### Crystals that contain titanium and their mean nearest-neighbour distance and formation energy

Calculations with PBEsol, run in the unnamed code, provide the mean nearest-neighbour distance and formation energy of the 10 crystals that contain titanium listed below. Unlike the other columns, the mean atomic mass is determined by the formula alone and was not calculated.

| crystal | structure | mean nearest-neighbour distance (Å) | mean atomic mass (u) | formation energy (eV/atom) |
|---|---|---|---|---|
| TiRu2 | I4/mcm | 2.516 | 83.34 | 0.12 |
| Ti2TaCo3 | Cm | 2.443 | 75.58 | -0.19 |
| Ti2IrRuSi4 | Pm | 2.409 | 62.67 | -0.60 |
| Ba2ZrTiO6 | P4mm | 2.130 | 50.97 | -3.29 |
| Ti3Al8W | Amm2 | 2.687 | 45.27 | -0.33 |
| Ti2Nb2CN3 | P4mm | 2.113 | 41.95 | -1.39 |
| Ti4NbN5 | R-3m | 2.110 | 35.44 | -1.78 |
| TiNbO4 | Pc | 1.983 | 34.13 | -2.86 |
| TiN | P6_3/mmc | 2.006 | 30.94 | -1.78 |
| Ti2AlGaO6 | R3 | 1.919 | 28.84 | -2.62 |

Among the crystals in the table, TiRu2 has the highest formation energy, at 0.12 eV/atom, while Ba2ZrTiO6 has the lowest, at -3.29 eV/atom. A higher formation energy is usually accompanied by a larger mean nearest-neighbour distance in this table. Not every crystal fits. TiN has a higher formation energy than Ba2ZrTiO6 (-1.78 eV/atom against -3.29 eV/atom), but a smaller mean nearest-neighbour distance (2.006 Å against 2.130 Å).